Computed work function and density of states near the Fermi level of films with (010) faces

Here we have 8 films with (010) faces. Their work function and density of states near the Fermi level were computed with PBE, using CP2K. For the structures, we relied on a prior relaxation with PBEsol.

```
crystal          crystal structure                     film  work function (eV)  DOS within 0.2 eV of the Fermi level (states/eV per atom)
TaNb(010)                     Cmmm                    4.6 Å               4.663                                                       1.31
TiNbO4(010)                   Cmmm                   13.5 Å               4.556                                                       0.55
WSiGe(010)                    Pmmn                   16.0 Å               4.523                                                       0.53
NiPtSiGe(010)               P2_1/m                    5.3 Å               4.547                                                       0.51
Ta2VC3(010)                   Immm                   10.9 Å               3.984                                                       0.44
NiPtSi2(010)                Pmc2_1                   17.3 Å               4.812                                                       0.42
CoNi2RuSi4(010)                  –  12 Å, Ru at the surface               4.366                                                       0.38
NiSi(010)                     Pmmn                   11.4 Å               5.003                                                       0.35
```

- Of all entries, TaNb(010) has the highest density of states near the Fermi level, at 1.31 states/eV per atom, and NiSi(010) the lowest, at 0.35 states/eV per atom.
- Sorting the table by density of states near the Fermi level does not bring the work function into any clear order.
- A mean density of states near the Fermi level of 0.44 states/eV per atom holds for the 5 crystals that contain silicon, while the rest average 0.77 states/eV per atom.